**Crystals that contain oxygen: calculated band gaps**

For 8 crystals that contain oxygen, the table shows the band gaps. These were obtained from LDA calculations in GPAW 26.7.0. All structures had first been relaxed with HSE06. The mean atomic mass is not a result of the calculations. It follows from the formula.

| crystal | structure | band gap (eV) | mean atomic mass (u) |
|---|---|---|---|
| NbInO4 | P2/c | 3.209 | 45.29 |
| SrGeTeO6 | P312 | 3.196 | 42.65 |
| NbTlO4 | P2/c | 2.232 | 60.21 |
| Ge2Bi2O7 | Fd-3m | 2.210 | 61.38 |
| SiO2 | fluorite | 2.113 | 20.03 |
| KNbO3 | cubic perovskite | 1.495 | 36.00 |
| KTlO | C2/m | 1.049 | 86.49 |
| Cd2SnO4 | Pbam | 0.502 | 58.22 |

Of all crystals in the table, NbInO4 has the largest band gap, at 3.209 eV. The smallest band gap belongs to Cd2SnO4, at 0.502 eV. The band gap does not follow the mean atomic mass in any clear way in this table.